# Crystals of three elements compared by density of states near the Fermi level and Fermi velocity

For a first look at crystals of three elements, the table shows the density of states near the Fermi level and Fermi velocity of 8 of them, as calculated with PBE in ABINIT. Before these calculations, the crystal structures had been relaxed with a different method, r2SCAN. You do not need a calculation for the mean atomic mass: it comes straight from the formula.

| crystal | DOS within 0.2 eV of the Fermi level (states/eV per atom) | mean Fermi velocity (×10⁵ m/s) | mean atomic mass (u) |
|---|---|---|---|
| LiIn2Ge (Heusler) | 0.530 | 6.4 | 77 |
| TiMoSi2 (Pmm2) | 0.469 | 5.1 | 50 |
| NbSiC2 (R3m) | 0.462 | 3.4 | 36 |
| LiPd2Ge (Heusler) | 0.446 | 7.2 | 73 |
| TiWSi2 (Pmm2) | 0.409 | 5.9 | 72 |
| MoSiC2 (R3m) | 0.389 | 3.1 | 37 |
| WSiC2 (R3m) | 0.387 | 3.4 | 59 |
| TaSiC2 (R3m) | 0.379 | 3.7 | 58 |

The highest Fermi velocity belongs to LiPd2Ge (7.2 ×10⁵ m/s), and the lowest to MoSiC2 (3.1 ×10⁵ m/s). Crystals with a higher mean atomic mass mostly have a higher Fermi velocity as well. WSiC2 and TiMoSi2 go against this. With 59 u, WSiC2 has the higher mean atomic mass (for TiMoSi2 it is 50 u), but the Fermi velocity of WSiC2, 3.4 ×10⁵ m/s, is lower than that of TiMoSi2, 5.1 ×10⁵ m/s. Averaged over the 4 crystals that contain carbon, the Fermi velocity is 3.4 ×10⁵ m/s. Over all the others, it is 6.2 ×10⁵ m/s.